## Comparing band gap and effective hole mass in crystals that contain carbon

Each row is one of 7 crystals that contain carbon, with its band gap and effective hole mass as calculated with rVV10 in the unnamed code.

```
crystal                band gap (eV)  hole mass (mₑ)
H2SeC4N (P2_1/c)                 2.6             2.8
H16Se2C11 (P-1)                  1.2             1.5
TeH4CN2 (Pnma)                   2.3             1.6
H4SeC7 (Pbca)                    2.4             1.5
ZnH10C10N2F4 (P2_1/c)            2.6             4.0
H2C9S2N2Cl2 (P-1)                1.1             1.2
H4C8N (P-1)                      1.4             2.9
```

On the whole, band gap and effective hole mass go up together, in the sense that crystals whose band gap is larger mostly have a larger effective hole mass. One exception is H4SeC7 against H4C8N: H4SeC7 has the larger band gap (2.4 eV against 1.4 eV), yet its effective hole mass is smaller, 1.5 mₑ against 2.9 mₑ. Here the calculations say nothing about whether each crystal can be made. Some of them exist only on paper.